Table of minimum optical phonon frequency, shear modulus, mean nearest-neighbour distance and maximum zone-centre phonon frequency without LO shift for crystals that contain boron

Below are calculated minimum optical phonon frequency, shear modulus, mean nearest-neighbour distance and maximum zone-centre phonon frequency without LO shift for 6 crystals that contain boron. Method: PBE+D3(BJ), program: Quantum ESPRESSO.

<table>
<tr><th>crystal</th><th>structure</th><th>min. optical phonon at Γ (cm⁻¹)</th><th>shear modulus (GPa)</th><th>mean nearest-neighbour distance (Å)</th><th>max. phonon at Γ, no LO shift (cm⁻¹)</th></tr>
<tr><td>B2PN</td><td>Cm</td><td>280.09</td><td>111.44</td><td>1.610</td><td>1060</td></tr>
<tr><td>AlBPN</td><td>R3m</td><td>198.73</td><td>120.48</td><td>1.764</td><td>854</td></tr>
<tr><td>AlB2PN2</td><td>Cm</td><td>176.67</td><td>49.54</td><td>1.590</td><td>1387</td></tr>
<tr><td>AlBPN</td><td>P-6m2</td><td>50.30</td><td>50.62</td><td>1.826</td><td>1021</td></tr>
<tr><td>MgB2F8</td><td>P-3m1</td><td>27.02</td><td>19.39</td><td>1.457</td><td>1210</td></tr>
<tr><td>InBAsN</td><td>P-6m2</td><td>-111.97</td><td>24.75</td><td>2.011</td><td>730</td></tr>
</table>

AlBPN (R3m) has the highest shear modulus in the table at 120.48 GPa, and MgB2F8 the lowest at 19.39 GPa. Crystals with a higher minimum optical phonon frequency mostly have a higher shear modulus as well, though not in every case. B2PN and AlBPN (R3m) go against this. B2PN has the higher minimum optical phonon frequency of the two (280.09 cm⁻¹ against 198.73 cm⁻¹), yet its shear modulus is lower: 111.44 GPa against 120.48 GPa. A negative number in the phonon table marks an imaginary frequency. That means the structure is not stable in this form.